## Crystals of space group P6_3/mmc that contain oxygen: computed mean nearest-neighbour distance, formation energy and band gap

The following table holds the mean nearest-neighbour distance, formation energy and band gap of 8 crystals of space group P6_3/mmc that contain oxygen. All values come from calculations with PBE in VASP.

```
crystal   mean nearest-neighbour distance (Å)  formation energy (eV/atom)  band gap (eV)
BaZrO3                                 2.2941                      −2.960           2.88
Zn2Al2O5                               1.9368                      −2.234           1.99
Zn2Ga2O5                               1.9760                      −1.619           1.00
Zn2In2O5                               2.0433                      −1.439           0.72
InCoO3                                 1.9759                      −1.192           0.00
PbSbO2                                 2.2034                      −0.835           0.00
PbBiO2                                 2.3240                      −0.802           0.00
AuPbO2                                 2.1012                      −0.623           0.00
```

Sorting by band gap, we find that the formation energy mostly falls as the band gap rises. Grouping the 3 crystals that contain lead gives a mean band gap of 0.00 eV. Outside this group the mean is 1.32 eV.